## Calculated values of band gap, lattice parameter a and density for crystals of space group P3m1 that contain phosphorus

The table below lists the band gap, lattice parameter a and density of 8 crystals of space group P3m1 that contain phosphorus, which I calculated with vdW-DF3-opt1 in Quantum ESPRESSO. Unlike the other columns, the mean atomic mass was not calculated but obtained from the formula.

```
crystal   mean atomic mass (u)  band gap (eV)  a (Å)  density (g/cm³)
Al2PN                    24.74          0.000  3.478            2.708
GaB2SbP2                 45.84          0.246  3.596            4.579
AlB2SbP2                 38.72          0.371  3.603            3.818
InB2SbP2                 53.36          0.000  3.678            4.866
PTeI                     95.16          0.773  3.933            5.426
CaMg2AsP                 38.92          1.272  4.274            2.935
SrMg2AsP                 48.43          1.331  4.338            3.396
BaMg2AsP                 58.37          1.066  4.407            3.785
```

In this set, the lattice parameter a is largest for BaMg2AsP and smallest for Al2PN. As a rule, though with some exceptions, I find a larger band gap for crystals whose lattice parameter a is larger. This does not hold for InB2SbP2 and GaB2SbP2. Although the lattice parameter a of InB2SbP2 is larger (3.678 Å compared with 3.596 Å), its band gap of 0.000 eV is smaller than the 0.246 eV of GaB2SbP2.

Some of the crystals considered here exist only on paper, and these calculations do not establish whether they can be made.